**Calculated work function and surface energy of films that contain cadmium**

Below are 10 films that contain cadmium with their work function and surface energy, as calculated using Quantum ESPRESSO 7.5 with PBEsol.

```
crystal         crystal structure    film  work function (eV)  surface energy (J/m²)
In2Cd(001)                   C2/m  22.8 Å                 4.1                   0.41
CdSnTe2(11-20)               R-3m   6.5 Å                 4.6                   0.45
AlCd(10-10)                  R-3m   4.3 Å                 4.2                   0.74
CdAg(110)               CsCl type   7.0 Å                 4.5                   0.87
CdNiSn2(10-10)              P-3m1   7.3 Å                 4.2                   0.87
Al5Cd2(100)                I4/mmm   7.4 Å                 4.0                   0.88
Sc4CdPb(11-20)              P-6m2  10.0 Å                 3.8                   1.16
MgSc2V2Cd(100)               Cmmm   3.8 Å                 3.2                   1.26
ScCd(110)               CsCl type   7.4 Å                 4.0                   1.28
Cd3Os4Si3(100)               C2/m   7.0 Å                 3.9                   1.52
```

Crystals with a higher surface energy mostly have a smaller work function, though not in every case. Compare CdAg(110) with In2Cd(001). The surface energy of CdAg(110) is higher (0.87 J/m² against 0.41 J/m²), yet its work function (4.5 eV) is larger than that of In2Cd(001) (4.1 eV). Work function ranges from 3.2 eV for MgSc2V2Cd(100) up to 4.6 eV for CdSnTe2(11-20). Of the crystals in the table, 3 contain scandium. Their mean work function is 3.7 eV, compared with 4.2 eV for the remainder.